**Calculated density, volume per atom, lattice parameter c and Fermi velocity of crystals of space group C2/m**

Calculations with PBEsol in SIESTA have now been completed for 9 crystals of space group C2/m, and the table presents the resulting density, volume per atom, lattice parameter c and Fermi velocity.

\begin{tabular}{lrrrr}
\hline
crystal & density (g/cm³) & volume per atom (Å³) & c (Å) & mean Fermi velocity (×10⁵ m/s) \\
\hline
Ta2Br & 13.06 & 18.72 & 6.60 & 4.1 \\
Ta2I & 12.98 & 20.85 & 6.76 & 3.6 \\
Fe2PdPt & 12.78 & 13.42 & 4.64 & 3.5 \\
Ta2Cl & 12.72 & 17.29 & 6.43 & 4.4 \\
Mn2PdPt & 11.80 & 14.47 & 4.89 & 3.9 \\
Co2CuRu & 10.24 & 11.45 & 4.38 & 2.1 \\
CoCu & 9.36 & 10.86 & 4.38 & 3.1 \\
GaPb & 9.34 & 24.61 & 5.46 & 11.1 \\
AlGa & 4.79 & 16.75 & 4.83 & 12.9 \\
\hline
\end{tabular}

- Where the Fermi velocity is higher, the volume per atom is usually larger too.
- This does not hold for AlGa and Ta2I. The Fermi velocity is 12.9 ×10⁵ m/s for AlGa and 3.6 ×10⁵ m/s for Ta2I, while the volume per atom is 16.75 Å³ and 20.85 Å³, so the volume per atom of AlGa is smaller.
- The series Ta2Cl 4.4 ×10⁵ m/s, Ta2Br 4.1 ×10⁵ m/s, Ta2I 3.6 ×10⁵ m/s differs only in one element, taken from successive rows of the same group. Its Fermi velocity falls throughout.
- At the upper end of the range, AlGa reaches a Fermi velocity of 12.9 ×10⁵ m/s. At the lower end stands Co2CuRu, with 2.1 ×10⁵ m/s.